## Results for crystals of space group Im-3m: lattice parameter a and Young's modulus

The table lists lattice parameter a and Young's modulus for 10 crystals of space group Im-3m. All values were calculated with PBEsol in GPAW 26.7.0.

| crystal | a (Å) | Young's modulus (GPa) |
|---|---|---|
| Al4Co3Os | 5.7687 | 327.3 |
| Al4CoOs3 | 5.9315 | 302.3 |
| Ta7Ag | 6.5359 | 177.0 |
| YSc3Cu4 | 6.5368 | 106.8 |
| Sc4Ag3Rh | 6.6579 | 104.0 |
| Y3ScCu4 | 6.7526 | 97.3 |
| Sc4AgRh3 | 6.4701 | 94.6 |
| In4Pt | 6.2575 | 90.3 |
| Y4Cd3Hg | 7.3567 | 74.7 |
| Y4CdHg3 | 7.3445 | 73.2 |

A larger lattice parameter a goes with a lower Young's modulus in most cases here. Compare YSc3Cu4 and In4Pt. The lattice parameter a is larger for YSc3Cu4 (6.5368 Å) than for In4Pt (6.2575 Å). The Young's modulus is higher for YSc3Cu4 (106.8 GPa) than for In4Pt (90.3 GPa). Sc4Ag3Rh and Sc4AgRh3 likewise do not follow the tendency. With 6.6579 Å, the lattice parameter a of Sc4Ag3Rh is larger than the 6.4701 Å of Sc4AgRh3. Its Young's modulus of 104.0 GPa is nonetheless higher than 94.6 GPa. Crystals that contain yttrium, 4 of them, have a mean Young's modulus of 88.0 GPa. The remaining ones have a mean of 182.6 GPa.